### Tin vacancies: gap between filled and empty levels and defect formation energy

The table below lists the gap between filled and empty levels and defect formation energy of 13 tin vacancies. I calculated all values with PBE+D3(BJ) in VASP.

| crystal | crystal structure | defect | gap between filled and empty levels (eV) | defect formation energy (eV) |
|---|---|---|---|---|
| SnS2 | CdI2 type | Sn vacancy, +1.6% biaxial strain in the (0001) plane, cell of 26 atoms | 0.42 | 4.4 |
| HfSnS4 | P-3m1 | Sn vacancy, cell of 23 atoms | 0.81 | 3.5 |
| SnSeS | P3m1 | Sn vacancy, cell of 26 atoms | 0.36 | 3.2 |
| ZrSnSe4 | P-3m1 | Sn vacancy, cell of 23 atoms | 0.07 | 3.1 |
| ZrSn2S6 | C2/m | Sn vacancy, cell of 26 atoms | 0.53 | 3.0 |
| TiSn3Se8 | P-3m1 | Sn vacancy (site 2 of 2), cell of 35 atoms | 0.00 | 3.0 |
| HfSnSe4 | P-3m1 | Sn vacancy, cell of 23 atoms | 0.26 | 2.9 |
| GeSnSe3S | P3m1 | Sn vacancy, cell of 23 atoms | 0.09 | 2.7 |
| MgSn5O6 | Cm | Sn vacancy (site 5 of 5), cell of 35 atoms | 0.00 | 2.6 |
| TiSnSe4 | P3m1 | Sn vacancy, cell of 23 atoms | 0.04 | 2.5 |
| ZnSn3O4 | P-1 | Sn vacancy (site 2 of 3), cell of 31 atoms | 0.00 | 2.5 |
| ZnSnSe2 | R3m | Sn vacancy, cell of 27 atoms | 0.00 | 1.8 |
| SnSe2 | CdI2 type | Sn vacancy, −1% biaxial strain in the (0001) plane, cell of 26 atoms | 0.09 | 1.8 |

I see a tendency for gap between filled and empty levels and defect formation energy to go up together, with some exceptions. Among the exceptions I count the Sn vacancy in SnSe2 and the Sn vacancy in TiSn3Se8. Here the crystal with the larger gap between filled and empty levels, the Sn vacancy in SnSe2 (0.09 eV against 0.00 eV), has the lower defect formation energy (1.8 eV against 3.0 eV). The same happens with the Sn vacancy in HfSnSe4 and the Sn vacancy in ZrSnSe4. Although the gap between filled and empty levels of the Sn vacancy in HfSnSe4 is larger than that of the Sn vacancy in ZrSnSe4 (0.26 eV and 0.07 eV), the defect formation energy of the Sn vacancy in HfSnSe4 is lower: 2.9 eV compared with 3.1 eV. A mean defect formation energy of 3.4 eV holds for the 5 crystals that contain sulfur, and one of 2.5 eV for all others.

The defects are neutral, and their energies are given for atoms exchanged with the pure elements.